We calculated the defect formation energy, density of states near the Fermi level and maximum shift of a host atom of 9 silicon vacancies in crystals that contain carbon with PBE in GPAW. The table collects the results.

| crystal | crystal structure | defect | defect formation energy (eV) | DOS within 0.4 eV of the Fermi level (states/eV per atom) | max. shift of a host atom (Å) |
|---|---|---|---|---|---|
| Si3GeC2 | Pmm2 | Si vacancy (site 3 of 4), cell of 23 atoms | 0.247 | 0.2 | 0.41 |
| SiGePbC | R3m | Si vacancy, cell of 27 atoms | 0.899 | 0.3 | 2.36 |
| MoSi3C4 | P3m1 | Si vacancy (site 1 of 3), cell of 31 atoms | 6.387 | 0.3 | 0.27 |
| Si5C | C2/m | Si vacancy (site 3 of 5), cell of 23 atoms | 2.667 | 0.2 | 0.36 |
| NbSiC2 | P6_3mc | Si vacancy, cell of 31 atoms | 4.000 | 0.4 | 0.25 |
| Si5Ge2SnC4 | P3m1 | Si vacancy (site 3 of 5), cell of 35 atoms | -1.764 | 0.1 | 0.42 |
| Si6SnC | R3m | Si vacancy (next to 3 Si and 1 Sn), cell of 31 atoms | 1.152 | 0.2 | 0.87 |
| HgSiSeC | – | Si vacancy, sheet, cell of 35 atoms | 0.179 | 0.3 | 0.87 |
| Si4Ge11C | Pm | Si vacancy (site 1 of 4), cell of 31 atoms | 1.987 | 0.2 | 0.25 |

As a tendency, a smaller maximum shift of a host atom is found together with a higher defect formation energy. The Si vacancy in SiGePbC runs against this tendency: its defect formation energy is higher than that of the Si vacancy in Si5Ge2SnC4 (0.899 eV vs. -1.764 eV), but its maximum shift of a host atom is larger (2.36 Å vs. 0.42 Å).